### Computed mean nearest-neighbour distance and formation energy for crystals of space group P-6m2 that contain selenium

In the following table, 10 crystals of space group P-6m2 that contain selenium are compared by their mean nearest-neighbour distance and formation energy, as calculated with vdW-DF-C09 in SIESTA.

| crystal | mean nearest-neighbour distance (Å) | formation energy (eV/atom) |
|---|---|---|
| CdPbTeSe | 2.8046 | -0.20 |
| CdGeTeSe | 2.7313 | -0.09 |
| WMoTe2Se2 | 2.6424 | -0.37 |
| CdSnTeSe | 2.7783 | -0.18 |
| VWTe2Se2 | 2.6234 | -0.39 |
| HfWTe2Se2 | 2.7344 | -0.50 |
| In2SeS | 2.6096 | -0.59 |
| TiWTe2Se2 | 2.6627 | -0.52 |
| AlGaIn2Se6 | 2.5814 | -0.51 |
| TaNbW2Se8 | 2.5774 | -0.70 |

Values of the mean nearest-neighbour distance extend from 2.8046 Å in the case of CdPbTeSe to 2.5774 Å in the case of TaNbW2Se8. Across the table, the formation energy is usually higher where the mean nearest-neighbour distance is larger. Compared with CdGeTeSe, CdPbTeSe has a larger mean nearest-neighbour distance (2.8046 Å versus 2.7313 Å) but a lower formation energy (-0.20 eV/atom versus -0.09 eV/atom), contrary to the general pattern. The comparison of HfWTe2Se2 with WMoTe2Se2 also runs against the tendency. With a mean nearest-neighbour distance of 2.7344 Å, compared with 2.6424 Å for WMoTe2Se2, HfWTe2Se2 has the larger mean nearest-neighbour distance of the two, but its formation energy is lower: -0.50 eV/atom against -0.37 eV/atom. For the series CdGeTeSe 2.7313 Å, CdSnTeSe 2.7783 Å, CdPbTeSe 2.8046 Å, whose members differ only in one element taken from successive periods of the same group, the mean nearest-neighbour distance increases at every step.